The table below lists the minimum direct gap and electron affinity of 11 films with (100) faces that contain fluorine. All values were calculated with PBEsol in VASP.

| crystal | crystal structure | film | minimum direct gap (eV) | electron affinity (eV) |
|---|---|---|---|---|
| NaBF4(100) | Cmcm | 10.2 Å | 7.87 | 1.6 |
| CsHF2(100) | – | 9 Å, F at the surface | 6.36 | 1.1 |
| NaMgF3(100) | Pnma | 8.2 Å | 5.85 | 2.2 |
| Cs3H3Cl2F4(100) | – | 9 Å, Cl at the surface | 4.90 | 2.0 |
| Mg3H2Cl2F2(100) | – | 7 Å, F at the surface | 4.61 | 2.0 |
| MgCdF4(100) | Cmmm | 7.0 Å | 3.77 | 4.7 |
| LiSbBr2F2(100) | Pmn2_1 | 7.8 Å | 3.10 | 3.6 |
| ZnCdF4(100) | Cmmm | 13.9 Å | 2.47 | 5.9 |
| PtF4(100) | Fdd2 | 13.9 Å | 0.89 | 7.7 |
| BaCdAsF(100) | P4/nmm | 4.4 Å | 0.79 | 2.9 |
| Li2AgF6(100) | P4_2/mnm | 9.5 Å | 0.30 | 8.5 |

Looking down the table, one sees that the electron affinity mostly runs opposite to the minimum direct gap: crystals with a larger minimum direct gap usually have a smaller electron affinity. MgCdF4(100) is an exception to this trend: its minimum direct gap is larger than that of BaCdAsF(100) (3.77 eV against 0.79 eV), yet its electron affinity is larger (4.7 eV against 2.9 eV).